## Computed maximum atomic spin moment and gap between filled and empty levels of point defects in crystals that contain boron

Listed here are 8 point defects in crystals that contain boron with their maximum atomic spin moment and gap between filled and empty levels. These are calculated values, obtained with PBE in SIESTA 5.4.2, not measurements. The crystal structures were relaxed beforehand with PBEsol, a different method from the one used for the values here.

| crystal | crystal structure | defect | max. spin moment of an atom (μB) | gap between filled and empty levels (eV) |
|---|---|---|---|---|
| CrBO3 | R-3c | O interstitial, cell of 41 atoms | 2.829 | 1.41 |
| Mg3B2O6 | Pnnm | B vacancy, cell of 43 atoms | 0.895 | 0.45 |
| BAsO4 | I-4 | B vacancy, cell of 29 atoms | 0.679 | 0.36 |
| AlBP2 | – | Si-doped, sheet, cell of 32 atoms | 0.279 | 0.09 |
| HfCdB2O6 | R-3 | Ag-doped, cell of 40 atoms | 0.424 | 0.00 |
| Al3BN4 | P-42m | Li interstitial, +2.4% biaxial strain in the (001) plane, cell of 33 atoms | 0.229 | 0.00 |
| SnPbB2O6 | R-3 | B vacancy, cell of 39 atoms | 0.198 | 0.00 |
| Al5BN6 | R3 | Pb-doped, cell of 48 atoms | 0.157 | 0.00 |

The maximum atomic spin moment and the gap between filled and empty levels tend to go together here. Where the maximum atomic spin moment is larger, the gap between filled and empty levels is mostly larger as well. Compare Ag-doped HfCdB2O6 with Si-doped AlBP2: the maximum atomic spin moment of Ag-doped HfCdB2O6 is larger (0.424 μB against 0.279 μB), while its gap between filled and empty levels is smaller (0.00 eV against 0.09 eV). This runs against the tendency. The 5 crystals that contain oxygen have a mean gap between filled and empty levels of 0.44 eV. For the others the mean is 0.03 eV.